# Project table of crystals of four elements with minimum direct gaps

This table holds the minimum direct gaps for 10 crystals of four elements. None of it is measured: the numbers were computed with G0W0@LDA, using ABINIT 10.8.3. Keep in mind that the geometries were taken from a PBE relaxation done beforehand. Keep in mind that the mean atomic mass is fixed by the formula and is not an output of the calculations.

| crystal | minimum direct gap (eV) | mean atomic mass (u) |
|---|---|---|
| TaMnAlRh (F-43m) | 0.363 | 91.4 |
| Li2Be2GeS (P4mm) | 1.495 | 22.8 |
| MgZrSeC (P3m1) | 1.617 | 51.6 |
| ZrCdSeC (P3m1) | 1.643 | 73.7 |
| CaMgAsBr (Pmm2) | 2.027 | 54.8 |
| YScAlN3 (P3m1) | 2.501 | 33.8 |
| CsPbBr2Cl (P4/mmm) | 2.951 | 107.1 |
| CsTlBrCl (P4mm) | 4.853 | 113.2 |
| KNaH2S2 (Pm) | 4.930 | 21.4 |
| RbNaHI (P4mm) | 5.641 | 59.1 |

The minimum direct gap ranges from 0.363 eV for TaMnAlRh up to 5.641 eV for RbNaHI. Plotting the mean atomic mass against the minimum direct gap for this set gives no clear pattern. CsTlBrCl and KNaH2S2 have nearly the same minimum direct gap, 4.853 eV and 4.930 eV, but clearly different values of the mean atomic mass, 113.2 u and 21.4 u.

Keep in mind that these calculations say nothing about whether every one of these crystals can actually be made. Some exist only on paper.